Using UPET 0.3.1 at the PET-OMAD-S level, the lattice parameter a and shear modulus were obtained for 10 crystals of space group Pm-3m that contain bromine. They are listed below.

| crystal | a (Å) | shear modulus (GPa) |
|---|---|---|
| Li4BrCl3 | 5.17 | 21.5 |
| Li3AgBr4 | 5.53 | 14.7 |
| K4BrF3 | 5.81 | 12.9 |
| KNa3Br4 | 6.13 | 10.7 |
| KAg3Br4 | 5.86 | 10.7 |
| CuAg3Br4 | 5.59 | 10.1 |
| RbNa3Br4 | 6.27 | 9.8 |
| K4BrCl3 | 6.33 | 9.3 |
| Rb3NaBr4 | 6.69 | 7.8 |
| Rb3KBr4 | 6.78 | 7.2 |

The extremes of shear modulus are Li4BrCl3 with 21.5 GPa and Rb3KBr4 with 7.2 GPa. Crystals with a larger lattice parameter a mostly have a lower shear modulus. Compare KNa3Br4 with CuAg3Br4: the lattice parameter a is 6.13 Å and 5.59 Å respectively, so KNa3Br4 has the larger lattice parameter a, yet its shear modulus is higher (10.7 GPa against 10.1 GPa). Crystals that contain rubidium (3 of them) have an average shear modulus of 8.3 GPa, and the others one of 12.8 GPa.